# Static permittivity, longitudinal speed of sound and elastic constant C33 in a set of crystals of two elements

Quantum ESPRESSO was used with PBEsol for all entries. The table holds static permittivity, longitudinal speed of sound and elastic constant C33. It covers 8 crystals of two elements.

| crystal | structure | static relative permittivity | longitudinal speed of sound (km/s) | C33 (GPa) |
|---|---|---|---|---|
| Al4C3 | R-3m | 17 | 10.35 | 374.6 |
| B6Sb | R-3m | 9 | 8.99 | 308.2 |
| ZnF2 | rutile | 8 | 5.69 | 199.6 |
| LiO | P6_3/mmc | 9 | 7.88 | 181.4 |
| GaF3 | R-3c | 6 | 4.69 | 129.5 |
| Mg3P2 | P-3m1 | 21 | 6.68 | 103.3 |
| GeO2 | P3_121 | 6 | 4.06 | 103.0 |
| GeO2 | P4_12_12 | 6 | 3.56 | 40.6 |

Split the table into two groups. The 3 crystals that contain oxygen have a mean static permittivity of 7. The rest average 12. A higher longitudinal speed of sound mostly goes with a higher static permittivity. The link is not strict. B6Sb and Mg3P2 break this trend. B6Sb has the higher longitudinal speed of sound of the two, 8.99 km/s against 6.68 km/s. Yet its static permittivity is lower: 9 against 21.